## Crystals that contain gallium, calculated mean nearest-neighbour distance and formation energy

Calculated values (PBEsol, VASP 6.6.1) of the mean nearest-neighbour distance and formation energy are tabulated for 17 crystals that contain gallium. The mean atomic mass requires no calculation beyond the formula.

```
crystal      structure  mean atomic mass (u)  mean nearest-neighbour distance (Å)  formation energy (eV/atom)
Rb2GaTlCl6      P4/mmm                    66                                 2.77                       -1.33
Al3GaIn4Sb8      I-4m2                    99                                 2.71                       -0.08
Ta6GaPt           Pm-3                   169                                 2.63                       -0.27
Ga7Pt3           Im-3m                   107                                 2.57                       -0.54
Al4GaHgSe8       F-43m                    72                                 2.56                       -0.67
Nb3Ga2          P4/mbm                    84                                 2.56                       -0.41
GaInAs2             Cm                    84                                 2.51                       -0.24
AlGa3Sb2As2         Pm                    79                                 2.50                       -0.22
GaIn6P7             R3                    70                                 2.48                       -0.23
AlGaSbP             Cm                    62                                 2.43                       -0.24
GaFe3Co4        P4/mmm                    59                                 2.43                       -0.13
Al5GaSb2P4          Cm                    48                                 2.41                       -0.34
AlGaTlP3          Imm2                    66                                 2.41                       -0.23
Ga2InP3             R3                    58                                 2.38                       -0.31
Mg4GaCuO6         P2/m                    27                                 2.00                       -2.22
TiGaO3             R-3                    33                                 1.94                       -2.42
Ga5BP2N4          P3m1                    40                                 1.92                       -0.40
```

A tendency is seen for the mean nearest-neighbour distance to be larger in crystals whose mean atomic mass is higher. Against the tendency, the mean nearest-neighbour distance of GaInAs2 is smaller than that of Rb2GaTlCl6 (2.51 Å against 2.77 Å), although GaInAs2 has the higher mean atomic mass (84 u against 66 u). The largest mean nearest-neighbour distance in the table is found for Rb2GaTlCl6 (2.77 Å), the smallest for Ga5BP2N4 (1.92 Å).

Whether each of these crystals can actually be made is not established by such calculations, and some are known only on paper.